Calculated distance to the site's neighbours and gap between filled and empty levels of point defects in crystals that contain strontium

Listed below are distance to the site's neighbours and gap between filled and empty levels of 11 point defects in crystals that contain strontium. Every value was calculated with r2SCAN using the unnamed code.

| crystal | crystal structure | defect | mean distance to neighbours (Å) | gap between filled and empty levels (eV) |
|---|---|---|---|---|
| SrGa2Te2Se2 | Cccm | Cl-doped, cell of 28 atoms | 2.8931 | 0.00 |
| Ba3SrTa2O9 | P6_3/m | Se-doped, cell of 30 atoms | 2.8041 | 2.64 |
| SrSnS3 | Pnma | Pb-doped, cell of 40 atoms | 2.6821 | 0.56 |
| SrCuAs | P6_3/mmc | 12.5% Sn | 2.5530 | 0.00 |
| SrCaZn4P4 | C2/m | Ag-doped, cell of 30 atoms | 2.5419 | 0.00 |
| SrSi2 | P4_132 | Al-doped, cell of 24 atoms | 2.4580 | 0.00 |
| Sr2TaAlO6 | Fm-3m | 8.33% S | 2.3888 | 3.15 |
| SrSnO3 | Imma | 4.17% P | 2.3643 | 0.78 |
| Sr6AlGaN6 | P-6 | Si-doped, cell of 28 atoms | 2.3333 | 0.00 |
| SrTiO3 | cubic perovskite | Y-doped, cell of 40 atoms | 2.1252 | 0.00 |
| Ba3SrH6Se12N2 | P-6 | S-doped, cell of 24 atoms | 1.6532 | 0.33 |

Looking at the distance to the site's neighbours alone, the range runs from 1.6532 Å for S-doped Ba3SrH6Se12N2 to 2.8931 Å for Cl-doped SrGa2Te2Se2. No clear link between the distance to the site's neighbours and the gap between filled and empty levels can be seen here. Sr2TaAlO6 with 8.33% S and SrSnO3 with 4.17% P have nearly the same distance to the site's neighbours, 2.3888 Å and 2.3643 Å, yet clearly different values of gap between filled and empty levels: 3.15 eV and 0.78 eV.